# Table of crystals of three elements with density of states near the Fermi level and Fermi velocity

This table holds density of states near the Fermi level and Fermi velocity of 10 crystals of three elements. None of it is measured. I calculated everything with PBE+D3(BJ) in CP2K. Structural relaxation was done separately, with PBEsol. The mean atomic mass column comes straight from the formula.

```
crystal  structure  mean atomic mass (u)  DOS within 0.2 eV of the Fermi level (states/eV per atom)  mean Fermi velocity (×10⁵ m/s)
InCuAg2      I-4m2                  98.5                                                        0.3                            12.5
La2CF         R-3m                  77.2                                                        0.3                             6.1
InAlSb2      P-6m2                  96.3                                                        0.7                             5.8
LaGaIn       P-6m2                 107.8                                                        0.5                             5.5
La2CCl        R-3m                  81.3                                                        0.4                             5.4
SrZn2Ag     P4/mmm                  81.6                                                        0.5                             5.2
AlInAs2      P-6m2                  72.9                                                        0.5                             4.6
La2HC         R-3m                  72.7                                                        0.4                             4.4
In2AsN        P3m1                  79.6                                                        0.2                             3.9
ZnSiP2        P3m1                  38.9                                                        0.2                             3.8
```

A higher mean atomic mass tends to go with a higher Fermi velocity, though not in every case. SrZn2Ag and La2CF go against this. SrZn2Ag has the higher mean atomic mass (81.6 u against 77.2 u), yet its Fermi velocity is lower: 5.2 ×10⁵ m/s against 6.1 ×10⁵ m/s. The Fermi velocity is highest for InCuAg2, with 12.5 ×10⁵ m/s, and lowest for ZnSiP2, with 3.8 ×10⁵ m/s.